**Change in volume per atom and maximum gap near the Fermi level for a set of point defects in crystals that contain bismuth**

We start with a table of 12 point defects in crystals that contain bismuth. Its columns show the change in volume per atom and maximum gap near the Fermi level, each calculated with the unnamed code at the PBEsol level.

| crystal | crystal structure | defect | change in volume (%) | max. gap near the Fermi level (eV) |
|---|---|---|---|---|
| Sr2ZnBiP | P2_1/m | Sb-doped, cell of 30 atoms | −0.525 | 0.25 |
| BiSeO | I4/mmm | N-doped, cell of 30 atoms | 0.651 | 0.34 |
| Li3Bi | Fm-3m | Sb-doped, cell of 32 atoms | −0.931 | 0.38 |
| MgBi2O6 | P4_2/mnm | 25% As | −6.639 | 0.76 |
| Al4Bi2O9 | Pbam | P-doped, cell of 30 atoms | 4.017 | 1.20 |
| ScAlBi2O6 | R3 | Ge-doped, cell of 30 atoms | −1.161 | 1.45 |
| Li2NbBiO6 | R-3 | 25% Sn | −0.635 | 1.53 |
| Bi2O3 | P31c | 12.5% Cd | −2.013 | 1.59 |
| Li3BiS3 | R3c | 25% Pb | 0.063 | 2.15 |
| YCd2BiBr2O4 | Pm | 25% S | −2.726 | 2.44 |
| NaTi2BiO6 | R3 | 25% Nb | 1.251 | 2.47 |
| TiBi2O5 | Cmc2_1 | S-doped, cell of 32 atoms | 3.118 | 2.49 |

The largest change in volume per atom in this table is that of P-doped Al4Bi2O9, 4.017 %, while the smallest is that of MgBi2O6 with 25% As, −6.639 %. For these crystals, the maximum gap near the Fermi level and the change in volume per atom do not appear to be related in any clear way.